### Table of density and elastic constant C13 for crystals of three elements

Included here are 11 crystals of three elements, each with its density and elastic constant C13. The calculations were carried out in UPET 0.3.1 at the PET-MAD-S 1.6 level.

```
crystal	density (g/cm³)	C13 (GPa)
PtRhRu2 (P4mm)	14.8	182
Hf5C2N3 (I4/mmm)	13.3	74
HfTaV4 (R-3m)	10.0	108
Bi2SeO2 (I4/mmm)	9.5	43
Ge5Pb4C (R3m)	7.1	32
Re2MoO9 (P-3m1)	6.4	189
Pd2NCl (P4_2)	5.7	33
Cd2PI (R3m)	5.0	10
Al2GaAs3 (P3m1)	4.2	32
K2PbBr6 (P4/mnc)	4.1	9
Mg4Al3In (R-3m)	3.1	33
```

- On the whole, elastic constant C13 and density rise together: where the elastic constant C13 is higher, the density tends to be higher as well.
- Re2MoO9 and Hf5C2N3 go against this tendency. The elastic constant C13 of Re2MoO9 is higher (189 GPa compared with 74 GPa), but its density, at 6.4 g/cm³, is lower than the 13.3 g/cm³ of Hf5C2N3.
- PtRhRu2 has the highest density of all entries, at 14.8 g/cm³. At the other end is Mg4Al3In, with 3.1 g/cm³.